Calculated work function and density of states near the Fermi level for films with (110) faces that contain germanium

What follows is a table of work function and density of states near the Fermi level for 6 films with (110) faces that contain germanium, all of it calculated with LDA in CP2K. The geometries were relaxed beforehand, using PBE.

| crystal | crystal structure | film | work function (eV) | DOS within 0.2 eV of the Fermi level (states/eV per atom) |
|---|---|---|---|---|
| LaAlGe(110) | I4_1md | 6.2 Å | 3.6 | 0.43 |
| TiVGe4(110) | F222 | 4.3 Å | 4.7 | 0.54 |
| TiMoSi2Ge2(110) | F222 | 4.2 Å | 4.8 | 0.54 |
| TiSiGe(110) | F222 | 4.3 Å | 4.0 | 0.56 |
| MnNi2Ge(110) | Heusler | 8.2 Å | 4.5 | 0.65 |
| TiNiGe2(110) | Pmn2_1 | 9.8 Å | 4.6 | 0.66 |

There is no obvious pattern connecting the density of states near the Fermi level with the work function in this set. TiMoSi2Ge2(110) has the largest work function here (4.8 eV), while LaAlGe(110) sits at the other end with 3.6 eV.